This section collects effective hole mass, mean nearest-neighbour distance and formation energy for 6 crystals that contain silicon. All values are my own r2SCAN+D3(BJ) results from the unnamed code.

```
crystal          hole mass (mₑ)  mean nearest-neighbour distance (Å)  formation energy (eV/atom)
ZnSiSe3 (R-3)             0.372                                 2.39                     -0.4496
SiGe3S8 (I-42m)           1.000                                 2.20                     -0.5343
SiGeS4 (Pbcm)             1.650                                 2.18                     -0.6261
Mg2SiGeSe6 (R3)           0.521                                 2.50                     -0.6714
Si3GeS8 (I-42m)           0.919                                 2.15                     -0.6975
Hf2SiGeO8 (I-4)           1.479                                 1.78                     -3.1456
```

The effective hole mass is largest for SiGeS4 and smallest for ZnSiSe3. I see a general tendency for the effective hole mass to decrease as the mean nearest-neighbour distance increases. SiGe3S8 goes against this. Its mean nearest-neighbour distance is larger than that of Si3GeS8 (2.20 Å against 2.15 Å), yet its effective hole mass is larger (1.000 mₑ against 0.919 mₑ). With mean nearest-neighbour distance values of 2.20 Å and 2.18 Å, SiGe3S8 and SiGeS4 are almost equal in this respect, yet their effective hole mass differs clearly: 1.000 mₑ against 1.650 mₑ.